Collected below are the band gaps of 9 crystals that contain lithium, obtained from RPBE calculations carried out with PySCF. The structures used here are those obtained from a preceding relaxation with PBEsol. The column for mean atomic mass stands apart from the others, being derived from the formula rather than calculated.

| crystal | mean atomic mass (u) | band gap (eV) |
|---|---|---|
| Li2AgSn (F-43m) | 60 | 0.00 |
| LiBiCl6 (R-3) | 54 | 0.73 |
| Cs2LiMoF6 (Fm-3m) | 48 | 2.25 |
| LiAgCl2 (P4/mmm) | 46 | 1.46 |
| Rb2LiMoF6 (Fm-3m) | 39 | 2.20 |
| Li2TaNbO6 (P4/m) | 38 | 2.06 |
| Li6Br3N (Fm-3m) | 30 | 2.43 |
| LiAlO2 (P6_3/mmc) | 16 | 4.12 |
| LiO (P6_3/mmc) | 11 | 2.34 |

Crystals with a higher mean atomic mass tend to have a smaller band gap. Counter to this trend, the mean atomic mass of Cs2LiMoF6 (48 u) is higher than that of Li2TaNbO6 (38 u), and yet the band gap of Cs2LiMoF6 (2.25 eV) is larger than that of Li2TaNbO6 (2.06 eV). The 3 crystals that contain oxygen have a mean band gap of 2.84 eV, compared with 1.51 eV for the rest. The band gap ranges from 0.00 eV for Li2AgSn to 4.12 eV for LiAlO2.